The table lists the calculated elastic constant C11, Poisson's ratio and transverse speed of sound of 6 crystals of space group R3m. All values were obtained with PBEsol in VASP.

```
crystal     C11 (GPa)  Poisson's ratio  transverse speed of sound (km/s)
Mg2Zn3SeS4     102.83             0.34                             2.627
AlB4As4N       325.75             0.18                             4.887
In4As3P        100.87             0.29                             2.265
In2AsP         104.22             0.29                             2.346
AgBiPI          82.40             0.39                             1.271
MgZnCd2Se4      79.73             0.35                             1.856
```

In the table, the elastic constant C11 of AlB4As4N (325.75 GPa) is the highest, and that of MgZnCd2Se4 (79.73 GPa) the lowest. Across the table, the elastic constant C11 mostly increases with the transverse speed of sound. Compared with In2AsP, Mg2Zn3SeS4 has a higher transverse speed of sound (2.627 km/s against 2.346 km/s) but an elastic constant C11 that is lower (102.83 GPa against 104.22 GPa). This pair runs against the tendency. Splitting the table gives 3 crystals that contain arsenic, with a mean elastic constant C11 of 176.95 GPa. The other crystals average 88.32 GPa.